**The density of states near the Fermi level and distance to the site's neighbours of point defects in crystals that contain nickel**

Here we look at 17 point defects in crystals that contain nickel. For each one, the table gives the density of states near the Fermi level and distance to the site's neighbours as calculated with r2SCAN using the unnamed plane-wave code.

| crystal | crystal structure | defect | DOS within 0.4 eV of the Fermi level (states/eV per atom) | mean distance to neighbours (Å) |
|---|---|---|---|---|
| In2Ni3Se2 | R-3m | Al-doped, cell of 28 atoms | 0.43 | 2.41 |
| Ni2Ge | P6_3/mmc | Fe-doped, cell of 36 atoms | 0.55 | 2.54 |
| Al2NiRu | Heusler | Si-doped, cell of 32 atoms | 0.38 | 2.48 |
| Ni3Cu3Sn2 | Pmm2 | Zn-doped, cell of 32 atoms | 0.50 | 2.69 |
| Hf2Ni2Si3 | Cmcm | As-doped, cell of 28 atoms | 0.40 | 2.40 |
| Ni2B | I4/mcm | Cu-doped, cell of 24 atoms | 0.55 | 2.46 |
| Al3Ni2 | P-3m1 | Cu-doped, cell of 45 atoms | 0.25 | 2.56 |
| Al5Ni2Cu3 | Cm | 16.7% Co | 0.31 | 2.56 |
| Ni2Pt2SiGe3 | Pm | Zn-doped, cell of 32 atoms | 0.33 | 2.63 |
| FeNi | P4/mmm | Co-doped, cell of 32 atoms | 0.59 | 2.49 |
| NiSi2 | fluorite | Cu-doped, cell of 24 atoms | 0.29 | 2.39 |
| FeNi3 | Cu3Au type | Hf-doped, cell of 32 atoms | 0.57 | 2.57 |
| NiCu3 | Fm-3m | Fe-doped, cell of 32 atoms | 0.49 | 2.46 |
| MnNi4Pd2Pt | P4mm | Ir-doped, cell of 32 atoms | 0.91 | 2.62 |
| NiCuPdSn | Pmmm | 25% Ag | 0.44 | 2.75 |
| ZrNi2Si2 | I4/mmm | Cu-doped, cell of 25 atoms | 0.52 | 2.30 |
| CaAl2Ni3 | P6/mmm | Sr-doped, cell of 36 atoms | 0.42 | 3.20 |

The largest distance to the site's neighbours belongs to Sr-doped CaAl2Ni3, at 3.20 Å. At the other end sits Cu-doped ZrNi2Si2, whose distance to the site's neighbours of 2.30 Å is the smallest in the table. Within this table, knowing the density of states near the Fermi level of a crystal does not help to predict its distance to the site's neighbours in any clear way. On average, the distance to the site's neighbours is 2.70 Å for the 4 crystals that contain aluminium and 2.52 Å for the remaining ones.